Effective hole mass, formation energy, mean nearest-neighbour distance and effective electron mass of crystals of four elements

The table below lists the effective hole mass, formation energy, mean nearest-neighbour distance and effective electron mass of 10 crystals of four elements, which I calculated with PBE in VASP.

| crystal | structure | hole mass (mₑ) | formation energy (eV/atom) | mean nearest-neighbour distance (Å) | electron mass (mₑ) |
|---|---|---|---|---|---|
| TaNbH2O6 | R3 | 1.023 | -1.9453 | 1.5606 | 0.72 |
| Zn3AlInO6 | R3m | 1.055 | -1.8186 | 1.9772 | 0.23 |
| LaTlSeS | R3m | 0.412 | -1.4939 | 3.0278 | 0.83 |
| YSc3GaN5 | R3m | 0.574 | -1.4365 | 2.2619 | 0.30 |
| Mg4Te2SeS | P3m1 | 0.505 | -1.0627 | 2.6219 | 0.21 |
| Al4GaBN6 | P3m1 | 0.726 | -1.0390 | 1.8215 | 0.32 |
| CsKSn2I6 | P4/mmm | 0.051 | -1.0038 | 3.3931 | 0.11 |
| GaInCu2S4 | I-4 | 0.225 | -0.5300 | 2.3450 | 0.07 |
| MnZnCd2Te4 | Cm | 0.160 | -0.3611 | 2.7406 | 0.06 |
| Cs3KAg2Bi2 | Pm | 2.740 | -0.3324 | 3.3601 | 0.18 |

In general, a higher formation energy goes with a smaller effective electron mass in this set, with some exceptions. One exception is Al4GaBN6: its formation energy is higher than that of Zn3AlInO6 (-1.0390 eV/atom against -1.8186 eV/atom), yet its effective electron mass is larger (0.32 mₑ against 0.23 mₑ). I find the highest formation energy for Cs3KAg2Bi2, -0.3324 eV/atom, and the lowest formation energy for TaNbH2O6, -1.9453 eV/atom.